Maximum gap near the Fermi level and substitution energy in tantalum-doped crystals

Here are 13 tantalum-doped crystals, each with its maximum gap near the Fermi level and substitution energy. None of these numbers is measured. They come from PBEsol calculations that I ran in GPAW 26.7.0.

| crystal | crystal structure | defect | max. gap near the Fermi level (eV) | substitution energy (eV) |
|---|---|---|---|---|
| Mo4Te4SeS3 | – | Ta-doped, sheet, cell of 48 atoms | 1.0 | -0.2 |
| NbO2 | I4_1/a | Ta-doped, cell of 24 atoms | 1.5 | -0.1 |
| ZrPtGe | half-Heusler | Ta-doped, cell of 24 atoms | 1.3 | 2.3 |
| SrTiO3 | cubic perovskite | Ta-doped, cell of 40 atoms | 2.0 | 0.6 |
| Zr3HfS8 | Pm | Ta-doped, cell of 24 atoms | 0.7 | 2.2 |
| TiSi2C3 | P3m1 | Ta-doped, cell of 48 atoms | 1.0 | 0.9 |
| TiPtSn | half-Heusler | Ta-doped, cell of 24 atoms | 0.9 | 1.6 |
| NbCu3Se4 | P-42m | Ta-doped, −3% biaxial strain in the (001) plane, cell of 32 atoms | 1.2 | 0.1 |
| NbCu3S4 | P-43m | Ta-doped, cell of 32 atoms | 1.6 | 0.0 |
| Ba2Zr7O16 | R-3 | Ta-doped, cell of 25 atoms | 3.7 | 2.5 |
| HfTi3O8 | Immm | Ta-doped, cell of 36 atoms | 2.2 | 0.8 |
| ScNbSi2O8 | I-4m2 | Ta-doped, cell of 48 atoms | 2.9 | -0.6 |
| TiSiC2 | P3m1 | Ta-doped, cell of 48 atoms | 0.5 | 0.8 |

- The substitution energies range from -0.6 eV for Ta-doped ScNbSi2O8 up to 2.5 eV for Ta-doped Ba2Zr7O16.
- Knowing the maximum gap near the Fermi level of a crystal in this table does not help much in guessing its substitution energy.
- On average, the substitution energy is 2.3 eV for the 3 crystals that contain zirconium and 0.4 eV for the rest.

The defects are neutral, and their energies are for atoms exchanged with the pure elements.